This memo reports the lattice parameter c and density of 8 crystals of space group P6_322. All values were calculated with r2SCAN using GPAW.

| crystal | c (Å) | density (g/cm³) |
|---|---|---|
| NbAl5 | 8.966 | 3.932 |
| Al5Mo | 8.835 | 4.215 |
| TaAl5 | 8.933 | 5.471 |
| Al5W | 8.836 | 5.826 |
| NbCu5 | 8.659 | 8.870 |
| Cu5Mo | 8.569 | 9.220 |
| TaCu5 | 8.662 | 10.795 |
| Cu5W | 8.598 | 11.158 |

The density tends to decrease as the lattice parameter c increases. Crystals whose lattice parameter c is larger mostly show a lower density. This does not hold for TaAl5 and Al5Mo. The lattice parameter c is 8.933 Å for TaAl5 and 8.835 Å for Al5Mo, whereas the density is 5.471 g/cm³ for TaAl5 and 4.215 g/cm³ for Al5Mo, so that the density of TaAl5 is higher.

Of the crystals in the table, Cu5W has the highest density, at 11.158 g/cm³, and NbAl5 has the lowest, at 3.932 g/cm³. The 4 crystals that contain copper have a mean density of 10.011 g/cm³, compared with 4.861 g/cm³ for the remaining crystals.